What follows is a table of electron affinity, band gap, ionisation energy and surface energy for 17 films with (11-20) faces, computed with Quantum ESPRESSO at the PBEsol level.

| crystal | crystal structure | film | electron affinity (eV) | band gap (eV) | ionisation energy (eV) | surface energy (J/m²) |
|---|---|---|---|---|---|---|
| MgBeO2(11-20) | P3m1 | 13.5 Å | 1.7 | 3.5 | 5.23 | 0.559 |
| SnPb4Te3S2(11-20) | R-3m | 8.8 Å | 3.8 | 0.9 | 4.66 | 0.293 |
| AlB3N4(11-20) | P3m1 | 5.4 Å | 3.1 | 2.5 | 5.55 | 0.559 |
| Cd2SnTeSe2(11-20) | P-3m1 | 4.2 Å | 4.0 | 1.3 | 5.34 | 0.258 |
| AlN(11-20) | wurtzite | 4.7 Å | 3.4 | 2.1 | 5.44 | 2.496 |
| Ga2In3As2P3(11-20) | R3m | 4.1 Å | 3.7 | 1.7 | 5.38 | 0.519 |
| GaInBP3(11-20) | P3m1 | 3.7 Å | 3.9 | 1.6 | 5.52 | 0.372 |
| AuAsTe2(11-20) | P3m1 | 7.0 Å | 4.5 | 0.2 | 4.64 | 0.116 |
| Al2Ga3P5(11-20) | R3m | 7.7 Å | 4.4 | 1.2 | 5.53 | 0.918 |
| Mg3Te2S(11-20) | P3m1 | 4.4 Å | 3.1 | 2.7 | 5.79 | 0.299 |
| ZnCd3Se4(11-20) | P3m1 | 6.3 Å | 4.0 | 1.8 | 5.85 | 0.313 |
| CdPbTe2(11-20) | R-3m | 8.8 Å | 4.2 | 0.5 | 4.74 | 0.298 |
| Li2NbSbO6(11-20) | R-3 | 5.1 Å | 4.1 | 2.6 | 6.65 | 0.971 |
| AlBN2(11-20) | P3m1 | 10.0 Å | 2.5 | 2.6 | 5.08 | 1.064 |
| BaPbS2(11-20) | R-3m | 4.3 Å | 1.7 | 2.5 | 4.25 | 0.365 |
| AlBSbAs(11-20) | P3m1 | 7.5 Å | 4.3 | 0.2 | 4.54 | 0.161 |
| CsRb3CuIrC4(11-20) | P3m1 | 5.5 Å | 0.7 | 0.4 | 1.17 | 0.194 |

- Among the crystals listed, the highest surface energy belongs to AlN(11-20) (2.496 J/m²) and the lowest surface energy to AuAsTe2(11-20) (0.116 J/m²).
- A higher surface energy mostly goes together with a larger band gap in this set, with some exceptions.
- An example that runs the other way is Al2Ga3P5(11-20), whose surface energy of 0.918 J/m² is higher than the 0.299 J/m² of Mg3Te2S(11-20), while its band gap, 1.2 eV, is smaller than the 2.7 eV found for Mg3Te2S(11-20).
- Taken together, the 3 crystals in the table that contain nitrogen reach a mean surface energy of 1.373 J/m², while the others average 0.403 J/m².
- With surface energies of 0.299 J/m² and 0.298 J/m², Mg3Te2S(11-20) and CdPbTe2(11-20) are almost alike in this respect, yet their band gaps differ clearly, at 2.7 eV and 0.5 eV.